## A computational survey of density and mean nearest-neighbour distance in crystals of space group Cm

For 17 crystals of space group Cm, the density and mean nearest-neighbour distance given below were computed with SevenNet 0.13.0 at the SevenNet-l3i5 level. Values of the mean atomic mass follow from the formula of each crystal and are not calculation results.

```
crystal	density (g/cm³)	mean nearest-neighbour distance (Å)	mean atomic mass (u)
YSc3GaN5	5.0	2.1868	36.4
AlGa3O6	5.2	1.8761	33.2
TaNb2CN2	10.0	2.2354	67.8
Ga3As2P	4.8	2.4221	65.0
ScIn3N4	5.9	2.1510	55.7
AlIn2As2P	4.6	2.4887	72.9
Al3Ga2InP6	3.3	2.3896	43.4
Ga6As5P	4.9	2.4396	68.7
Cd3SeS2	4.8	2.5907	80.1
MgCuO2	4.2	1.9669	30.0
AlIn2BN4	5.7	1.8150	40.4
AlIn3N4	6.1	2.0399	53.4
ScBiO3	7.0	2.1199	60.4
Si11Sn	2.8	2.3831	35.6
NbVO5	3.8	1.7950	32.0
Ni2Pt3Ir5	19.3	2.6478	166.4
Ta3Nb2C5	11.2	2.2712	78.9
```

A higher mean atomic mass is, for the most part, accompanied by a larger mean nearest-neighbour distance. One departure from the trend concerns ScBiO3 and Si11Sn: the mean atomic mass of ScBiO3 is higher (60.4 u versus 35.6 u), yet its mean nearest-neighbour distance (2.1199 Å) is smaller than that of Si11Sn (2.3831 Å). Likewise, TaNb2CN2 does not follow the trend when compared with Al3Ga2InP6: its mean atomic mass is higher (67.8 u against 43.4 u), whereas its mean nearest-neighbour distance, at 2.2354 Å, is smaller than the 2.3896 Å of Al3Ga2InP6. The largest mean nearest-neighbour distance in the table, 2.6478 Å, belongs to Ni2Pt3Ir5, and the smallest, 1.7950 Å, to NbVO5.